# Films that contain aluminium: ionisation energy, band gap and electron affinity

The ionisation energy, band gap and electron affinity listed here for 6 films that contain aluminium are calculated values (PBE+D3(BJ), SIESTA 5.4.2). All crystal structures had been relaxed with LDA before these calculations.

\begin{tabular}{lrrrrr}
\hline
crystal & crystal structure & film & ionisation energy (eV) & band gap (eV) & electron affinity (eV) \\
\hline
Al3GaSbAs3(010) & Cm & 10.2 Å & 4.95 & 0.6 & 4.3 \\
Al3In2As3P2(11-20) & R3m & 8.1 Å & 5.20 & 1.2 & 4.0 \\
AlAs(10-10) & wurtzite & 6.9 Å & 5.30 & 1.6 & 3.7 \\
AlB3As2P2(11-20) & R3m & 3.4 Å & 5.44 & 1.5 & 4.0 \\
AlP(10-10) & wurtzite & 10.0 Å & 5.56 & 1.8 & 3.7 \\
AlGaO3(11-20) & R3c & 9.7 Å & 6.99 & 2.4 & 4.6 \\
\hline
\end{tabular}

AlGaO3(11-20) has the largest band gap in the table (2.4 eV), and Al3GaSbAs3(010) has the smallest band gap (0.6 eV). A larger band gap generally goes with a higher ionisation energy here, though not in every case. An exception: AlAs(10-10) has a larger band gap than AlB3As2P2(11-20) (1.6 eV against 1.5 eV), yet its ionisation energy is lower (5.30 eV against 5.44 eV).